We calculated the density, mean nearest-neighbour distance and lattice parameter c for 12 crystals of the NiAs type and collected the results in the table below. The method was HISS, and the program was the unnamed code. The column with the mean atomic mass was taken from the formulas, not from the calculations.

```
crystal	density (g/cm³)	mean nearest-neighbour distance (Å)	c (Å)	mean atomic mass (u)
TiSi	4.4	2.639	8.261	38.0
NbTe	8.7	2.784	7.330	110.3
HfS	10.4	2.600	7.050	105.3
NbSe	8.2	2.617	6.939	85.9
TiSn	6.3	2.798	6.628	83.3
NbS	6.8	2.502	6.587	62.5
TiS	4.6	2.450	6.429	40.0
TiGe	5.7	2.604	6.297	60.2
TaN	15.6	2.196	5.604	97.5
AuSn	11.5	2.830	5.589	157.8
NbN	8.6	2.191	5.541	53.5
BeSe	5.0	2.443	5.515	44.0
```

Of all the crystals, TaN had the highest density (15.6 g/cm³), while TiSi had the lowest (4.4 g/cm³). The mean atomic mass and the density tended to move together. Crystals whose mean atomic mass was higher mostly had a density that was higher.

The trend did not hold for every pair. TiSn had the higher mean atomic mass (83.3 u against 53.5 u), yet its density (6.3 g/cm³) was lower than that of NbN (8.6 g/cm³). We found that TiSn had both the heavier atoms and the lower density. The extra room its atoms took up accounted for this: the volume per atom was 21.9 Å³, compared with 10.4 Å³ for NbN. Dividing mean atomic mass by volume per atom gives density, so the volume difference decided the result. We then looked at a series in which one element moved down its group while the rest stayed the same: NbS 6.8 g/cm³, NbSe 8.2 g/cm³, NbTe 8.7 g/cm³. Here the density rose each time.